Outward shift of the neighbours and maximum gap near the Fermi level of point defects in crystals that contain oxygen

Unnamed-code calculations with PBEsol gave the outward shift of the neighbours and maximum gap near the Fermi level of the 14 point defects in crystals that contain oxygen in the table.

```
crystal,crystal structure,defect,mean outward shift of neighbours (Å),max. gap near the Fermi level (eV)
CaMo2PbO8,I-4,"Mo vacancy (site 2 of 2), cell of 23 atoms",0.50,0.6
Sn3PbO4,–,"Sn vacancy (site 1 of 2), sheet, cell of 31 atoms",0.34,2.1
ZrTiPb2O6,Cm,"Pb vacancy (site 1 of 2), cell of 29 atoms",0.33,2.8
Hf2N2O,C2/m,"Hf vacancy (next to 4 N and 2 O), cell of 29 atoms",0.21,1.5
BaInBO3F2,P-62c,"In vacancy, cell of 47 atoms",0.17,3.4
SiGeO4,C222_1,"Ge-on-Si antisite, cell of 24 atoms",0.12,4.0
Mg6NiO8,Fm-3m,"Mg vacancy, cell of 29 atoms",0.08,1.0
GaInCu2O4,P-3m1,"Ga-on-Cu antisite, cell of 32 atoms",0.03,0.2
KTaO3,cubic perovskite,"K vacancy, cell of 39 atoms",0.03,2.2
ZrTi3O8,Pm,"O vacancy (site 8 of 8), cell of 23 atoms",0.02,2.9
LiLa2FeO6,R-3,"Fe-on-La antisite, cell of 40 atoms",-0.10,0.4
Sr3TaGa3Si2O14,P321,"O vacancy (next to 1 Ga and 1 Ta), cell of 45 atoms",-0.13,2.5
HfO2,P4_2/nmc,"O vacancy, cell of 47 atoms",-0.14,2.6
ScNbGe2O8,I-4,"O vacancy (site 1 of 2), cell of 23 atoms",-0.29,1.5
```

No crystal in the table exceeds the Ge-on-Si antisite in SiGeO4 in maximum gap near the Fermi level (4.0 eV), and none falls below the Ga-on-Cu antisite in GaInCu2O4 (0.2 eV). No pattern connecting maximum gap near the Fermi level and outward shift of the neighbours emerges from this table.